Here we collect 9 films with (0001) faces. For each one the table gives the work function and density of states near the Fermi level, calculated with LDA using VASP. Structure relaxation was done beforehand, using PBEsol.

```
crystal          crystal structure                     film  work function (eV)  DOS within 0.2 eV of the Fermi level (states/eV per atom)
HfCu2P2(0001)                P-3m1                   12.2 Å               4.803                                                      0.173
Ag(0001)                       hcp                   14.1 Å               4.921                                                      0.291
Mg3Cd3Sn2(0001)                  –  10 Å, Cd at the surface               4.226                                                      0.386
Cu3Sn2Pb3(0001)                  –  11 Å, Cu at the surface               4.713                                                      0.526
SnPb3(0001)                      –  11 Å, Pb at the surface               4.173                                                      0.556
CrSn2(0001)                 P6_422                    7.4 Å               4.386                                                      0.803
ReW4(0001)                    R-3m                    4.5 Å               4.181                                                      1.137
RhRu(0001)                       –   9 Å, Rh at the surface               5.495                                                      1.208
Rh(0001)                       hcp                    6.5 Å               5.677                                                      2.080
```

Sorting by density of states near the Fermi level does not bring any clear order into work function for this set. Among these crystals, Rh(0001) has the highest density of states near the Fermi level (2.080 states/eV per atom) and HfCu2P2(0001) the lowest (0.173 states/eV per atom).